Calculated density and mean nearest-neighbour distance for crystals that contain titanium

We now look at 9 crystals that contain titanium. Their density and mean nearest-neighbour distance, as given below, come from PBEsol calculations carried out in VASP 6.6.1. The mean atomic mass is simply worked out from the formula, so it is not a result of the calculations.

| crystal | structure | mean atomic mass (u) | density (g/cm³) | mean nearest-neighbour distance (Å) |
|---|---|---|---|---|
| Ti4TaW3C4 | Cm | 81.00 | 10.7 | 2.0888 |
| Ca2ZrTiO6 | P4/mmm | 31.52 | 4.2 | 2.1199 |
| TiNiSi | Pnma | 44.88 | 5.8 | 2.3753 |
| Ti5Si3C | P6_3/mcm | 37.29 | 4.6 | 2.3818 |
| Ti2CrSi6 | C222 | 35.14 | 4.5 | 2.4865 |
| HfTiMoSi6 | P2 | 54.54 | 6.4 | 2.5482 |
| TiNbSi2Ge2 | C2 | 57.03 | 6.4 | 2.5758 |
| Ti3TaAl8 | Cm | 45.03 | 4.8 | 2.7059 |
| TiTaNb2 | P4mm | 103.66 | 10.0 | 2.8092 |

- Crystals with a higher mean atomic mass mostly have a higher density as well, although this is a tendency rather than a strict rule.
- An exception appears with Ti3TaAl8 and TiNiSi. The density of Ti3TaAl8 is lower (4.8 g/cm³, against 5.8 g/cm³ for TiNiSi), even though Ti3TaAl8 has the higher mean atomic mass (45.03 u, against 44.88 u).
- Comparing Ti3TaAl8 with TiNiSi, we find the heavier atoms in Ti3TaAl8, but also the larger volume per atom: 15.620 Å³, compared with 12.801 Å³. The extra volume more than compensates, and that alone makes Ti3TaAl8 the less dense of the two.
- The density ranges from 4.2 g/cm³ for Ca2ZrTiO6 up to 10.7 g/cm³ for Ti4TaW3C4.
- The mean density is 8.5 g/cm³ among the 3 crystals that contain tantalum and 5.3 g/cm³ among the rest.